### Results for films that contain silicon: density of states near the Fermi level and work function

Calculations with PBE in CP2K gave the density of states near the Fermi level and work function of 17 films that contain silicon, which are listed in the table. All structures were taken from prior relaxations with PBEsol.

\begin{tabular}{lrrrr}
\hline
crystal & crystal structure & film & DOS within 0.2 eV of the Fermi level (states/eV per atom) & work function (eV) \\
\hline
NbSiC2(11-20) & R3m & 4.8 Å & 0.257 & 4.3 \\
CoNi2Si6(10-10) & P-3m1 & 9.8 Å & 0.327 & 4.8 \\
WMoSi4(101) & P4/mmm & 8.9 Å & 0.454 & 5.1 \\
TiIrSi2(010) & P2\_1/m & 8.0 Å & 0.620 & 4.9 \\
Pt2SiGe(010) & P2\_1/m & 7.3 Å & 0.374 & 4.7 \\
ZrHfSi2(010) & Pmc2\_1 & 5.2 Å & 0.984 & 4.1 \\
PtRuRe2Si2(100) & Pmn2\_1 & 7.9 Å & 0.697 & 5.1 \\
WSiGe(100) & P4/nmm & 6.5 Å & 0.724 & 4.8 \\
TiNbSi4(001) & – & 8 Å, Nb at the surface & 0.759 & 4.1 \\
PdSi(010) & Pnma & 3.5 Å & 0.489 & 4.5 \\
PdPtSi2(100) & Pmn2\_1 & 3.5 Å & 0.629 & 4.8 \\
NiSi(001) & Pmmn & 18.7 Å & 0.351 & 4.7 \\
HfNi2Si2(100) & I4/mmm & 7.4 Å & 0.812 & 4.8 \\
HfSi2(001) & Cmcm & 3.6 Å & 0.574 & 4.4 \\
WSi2(110) & I4/mmm & 6.8 Å & 0.678 & 4.5 \\
TiSiGe(001) & C2/c & 6.5 Å & 0.957 & 4.1 \\
YNiSi3(100) & Cmmm & 3.9 Å & 0.595 & 4.3 \\
\hline
\end{tabular}

The work function and the density of states near the Fermi level showed no evident connection across these crystals. Of all entries, ZrHfSi2(010) gave the highest density of states near the Fermi level (0.984 states/eV per atom) and NbSiC2(11-20) the lowest (0.257 states/eV per atom). The mean density of states near the Fermi level was 0.790 states/eV per atom for the 3 crystals that contain hafnium and 0.565 states/eV per atom for all other entries.